Calculated maximum shift of a host atom and defect formation energy for point defects in crystals that contain oxygen

The table below lists 10 point defects in crystals that contain oxygen. For each crystal it gives the maximum shift of a host atom and defect formation energy. All values were calculated with r2SCAN+D3(BJ) in VASP.

| crystal | crystal structure | defect | max. shift of a host atom (Å) | defect formation energy (eV) |
|---|---|---|---|---|
| BaP2H4O4 | Ccce | Ba vacancy, cell of 43 atoms | 0.55 | 12.1 |
| HfO2 | CdI2 type | Hf interstitial, cell of 28 atoms | 2.13 | 11.6 |
| MgSn3O4 | I4mm | O vacancy, cell of 31 atoms | 0.14 | 4.8 |
| SbOF | Pnma | O vacancy, cell of 23 atoms | 0.33 | 4.3 |
| BiBrO | P4/nmm | Br vacancy, cell of 23 atoms | 0.05 | 3.5 |
| Nb2PdS3O3 | Cm | O vacancy (site 2 of 3), cell of 26 atoms | 0.31 | 3.1 |
| CdSn5O6 | Pmm2 | Sn vacancy (site 3 of 3), cell of 23 atoms | 0.26 | 2.6 |
| BiC2O3 | C2/m | C vacancy, cell of 35 atoms | 0.97 | 0.6 |
| HgO | P3_121 | H interstitial, cell of 25 atoms | 0.25 | −0.1 |
| ZrO2 | CdI2 type | Li interstitial, cell of 28 atoms | 0.37 | −1.1 |

The maximum shift of a host atom is largest for the Hf interstitial in HfO2. Its value is 2.13 Å. The maximum shift of a host atom is smallest for the Br vacancy in BiBrO. Its value is 0.05 Å. Sorting the crystals by maximum shift of a host atom does not sort them by defect formation energy. No clear link between the two appears here.

Each defect is neutral. Any atom that is added or removed is exchanged with its pure element.